Listed here are the mean nearest-neighbour distance, ionisation energy, electron affinity and band gap of 12 single layers that contain bromine, each value calculated with PBEsol in Quantum ESPRESSO.

| crystal | mean nearest-neighbour distance (Å) | ionisation energy (eV) | electron affinity (eV) | band gap (eV) |
|---|---|---|---|---|
| TiCdBrCl5 | 2.392 | 7.487 | 5.67 | 1.8 |
| TiCdBr3Cl3 | 2.437 | 7.240 | 5.58 | 1.7 |
| AuBr | 2.755 | 5.862 | 5.58 | 0.3 |
| TiCdBr6 | 2.537 | 6.989 | 5.54 | 1.5 |
| CrSBr | 2.400 | 5.709 | 5.28 | 0.4 |
| HgBr2 | 2.638 | 6.923 | 4.81 | 2.1 |
| AgBr | 2.726 | 6.325 | 4.53 | 1.8 |
| PbBr2 | 3.027 | 6.927 | 4.26 | 2.7 |
| CuBr | 2.447 | 5.197 | 3.63 | 1.6 |
| InBr | 2.960 | 4.979 | 2.72 | 2.3 |
| In4Br3Cl | 2.917 | 4.745 | 2.66 | 2.1 |
| In4BrCl3 | 2.838 | 5.010 | 2.59 | 2.4 |

The ionisation energy of TiCdBrCl5, 7.487 eV, is the highest in the table, and that of In4Br3Cl, 4.745 eV, is the lowest. I find that a larger electron affinity usually goes with a higher ionisation energy here. I note AuBr and PbBr2 as one departure from the rule. The electron affinity of AuBr (5.58 eV) is larger than that of PbBr2 (4.26 eV), and still its ionisation energy, 5.862 eV, is lower than 6.927 eV. Separating out the 3 crystals that contain indium gives a mean ionisation energy of 4.911 eV for them and 6.518 eV for the rest. A similar electron affinity does not mean a similar ionisation energy here: TiCdBrCl5 (5.67 eV) and AuBr (5.58 eV) have an ionisation energy of 7.487 eV and 5.862 eV.